Each of the 15 crystals of space group Amm2 below is given with its density of states near the Fermi level, formation energy and volume per atom. These were calculated with r2SCAN in the unnamed plane-wave code.

| crystal | DOS within 0.2 eV of the Fermi level (states/eV per atom) | formation energy (eV/atom) | volume per atom (Å³) |
|---|---|---|---|
| Ta3V2N5 | 0.07 | −1.29 | 9.941 |
| HfTiSi4 | 0.21 | −0.55 | 15.198 |
| NbWSi2Ge2 | 0.25 | −0.20 | 14.791 |
| GaCu4Ag2Sn | 0.25 | 0.05 | 14.781 |
| Cu3Au3Sn2 | 0.26 | 0.03 | 17.016 |
| In4Ag3 | 0.34 | 0.00 | 21.751 |
| Cu3Au3Bi2 | 0.35 | 0.12 | 18.852 |
| NiCu2Sn | 0.42 | −0.02 | 13.441 |
| Ni2CuAu3Sn2 | 0.45 | 0.04 | 16.760 |
| Pb4Bi2PN | 0.47 | 0.28 | 27.185 |
| ZrTi2VN2 | 0.52 | −1.26 | 12.737 |
| ZrVW2N2 | 0.55 | −0.58 | 12.737 |
| ZrW2MoN2 | 0.56 | −0.42 | 13.197 |
| TiAl4Mo | 0.56 | −0.34 | 15.281 |
| TiAl4W | 0.57 | −0.24 | 15.271 |

At 0.57 states/eV per atom, the density of states near the Fermi level of TiAl4W is the highest here. The density of states near the Fermi level of Ta3V2N5, 0.07 states/eV per atom, is the lowest. No clear link between density of states near the Fermi level and formation energy appears in these data.